Using PBEsol within VASP, we calculated the formation energy and lattice parameter a of 14 crystals of the Cu3Au type. The results are collected in the table.

```
crystal,formation energy (eV/atom),a (Å)
Ce3In,-0.15,4.6952
LuTl3,-0.19,4.6436
Ce3Ga,-0.22,4.5268
KAg3,0.35,4.3783
ZnHg3,0.09,4.3780
Mg3Zn,-0.01,4.2895
NdPt3,-0.81,4.1040
Ta3Ge,-0.10,4.0661
Li3Ag,-0.12,4.0141
TaPd3,-0.34,3.9161
Zn3Al,0.03,3.8976
TaRu3,-0.17,3.8548
Mn3Pt,-0.08,3.5918
VMn3,0.04,3.5311
```

Of all entries, KAg3 shows the highest formation energy, 0.35 eV/atom, whereas the formation energy of NdPt3, -0.81 eV/atom, is the lowest. For the crystals listed, the lattice parameter a shows no evident dependence on the formation energy.